7 crystals of space group Pn-3m. Columns: lattice parameter a, maximum zone-centre phonon frequency without LO shift and minimum optical phonon frequency. Values calculated with WC, run in SIESTA.

| crystal | a (Å) | max. phonon at Γ, no LO shift (cm⁻¹) | min. optical phonon at Γ (cm⁻¹) |
|---|---|---|---|
| Cu2S | 4.8972 | 457.6 | −37.2 |
| In2O | 5.0932 | 320.0 | −87.4 |
| Cu2O | 4.2376 | 660.3 | 53.3 |
| Ag2S | 5.3708 | 384.7 | −26.5 |
| Na2O | 4.9984 | 438.4 | −28.5 |
| Li2O | 4.1691 | 745.0 | −26.2 |
| Ag2O | 4.7322 | 568.1 | 34.5 |

Range of minimum optical phonon frequency: from −87.4 cm⁻¹ for In2O to 53.3 cm⁻¹ for Cu2O. Crystals with a higher maximum zone-centre phonon frequency without LO shift mostly have a higher minimum optical phonon frequency as well. Exception: Cu2S has the higher maximum zone-centre phonon frequency without LO shift (457.6 cm⁻¹ vs 384.7 cm⁻¹ for Ag2S), but its minimum optical phonon frequency is lower (−37.2 cm⁻¹ vs −26.5 cm⁻¹).

Where the phonon table shows a negative frequency, the frequency is imaginary, and the structure is not stable in the form listed.